### Point defects in crystals that contain antimony: maximum shift of a host atom and density of states near the Fermi level

We calculated the maximum shift of a host atom and density of states near the Fermi level of 14 point defects in crystals that contain antimony with PBEsol. The runs were done in VASP 6.6.1. The table shows the results.

```
crystal     crystal structure                                                     defect  max. shift of a host atom (Å)  DOS within 0.4 eV of the Fermi level (states/eV per atom)
FeCo2WSb2                Pmma  Sb vacancy (next to 5 Co, 4 Fe and 2 W), cell of 23 atoms                           1.12                                                        1.0
CrSb2                  I4/mcm                               Sb vacancy, cell of 23 atoms                           0.17                                                        0.7
TiGeSb                 P4/nmm                               Sb vacancy, cell of 23 atoms                           0.06                                                        0.6
InSb                     Cmcm                 In vacancy (site 2 of 2), cell of 23 atoms                           3.04                                                        0.4
LaCuSb2                P4/nmm                               La vacancy, cell of 31 atoms                           0.19                                                        0.4
CaSb2                    Cmcm                               Ca vacancy, cell of 29 atoms                           0.15                                                        0.4
AlSb                     Cmcm                               Al vacancy, cell of 31 atoms                           0.14                                                        0.4
Sb                       R-3m                           N interstitial, cell of 33 atoms                           0.80                                                        0.3
InAg5SnSb                Pmm2                        Sn-on-In antisite, cell of 32 atoms                           0.10                                                        0.3
PtSb2                    Pa-3                               Sb vacancy, cell of 23 atoms                           0.36                                                        0.3
In4Sb3As                  R3m                 In vacancy (site 4 of 4), cell of 31 atoms                           0.44                                                        0.3
BeAuSb                 Cmc2_1                        Be-on-Au antisite, cell of 24 atoms                           0.21                                                        0.2
Ga2InSb2As               P3m1                        As-on-In antisite, cell of 24 atoms                           0.05                                                        0.2
AlBSb2                    R3m                         B-on-Al antisite, cell of 28 atoms                           0.31                                                        0.1
```

In this table, the maximum shift of a host atom does not follow the density of states near the Fermi level in any clear way. The maximum shift of a host atom ranges from 0.05 Å for the As-on-In antisite in Ga2InSb2As to 3.04 Å for the In vacancy in InSb.